Crystals of space group Pmm2: maximum atomic spin moments

Below are 9 crystals of space group Pmm2 with their maximum atomic spin moments. The values come from calculations with AM05, run in SIESTA 5.4.2. All structures had been relaxed with PBEsol first. That is a different method from the one used here. The mean atomic mass is not a calculated result. It follows from the formula.

| crystal | mean atomic mass (u) | max. spin moment of an atom (μB) |
|---|---|---|
| MnCo2Ni4Ru | 63.6 | 2.82 |
| FeNiPdPt | 104.0 | 3.12 |
| FeNi2Pd | 69.9 | 3.00 |
| FeNi2Pt | 92.1 | 2.95 |
| Zr2HfTiS8 | 55.4 | 0.12 |
| MnFeCo2Ni4 | 57.9 | 2.76 |
| Zr2HfTiSe8 | 86.7 | 0.50 |
| Co6Si5Ge | 47.2 | 0.28 |
| Fe2Ni4PdPt | 81.0 | 2.96 |

Crystals with a higher mean atomic mass mostly have a larger maximum atomic spin moment. FeNi2Pt is an exception. Its mean atomic mass is higher than that of FeNi2Pd (92.1 u against 69.9 u). But its maximum atomic spin moment is smaller: 2.95 μB against 3.00 μB. The largest value of the maximum atomic spin moment is 3.12 μB, for FeNiPdPt. The smallest is 0.12 μB, for Zr2HfTiS8.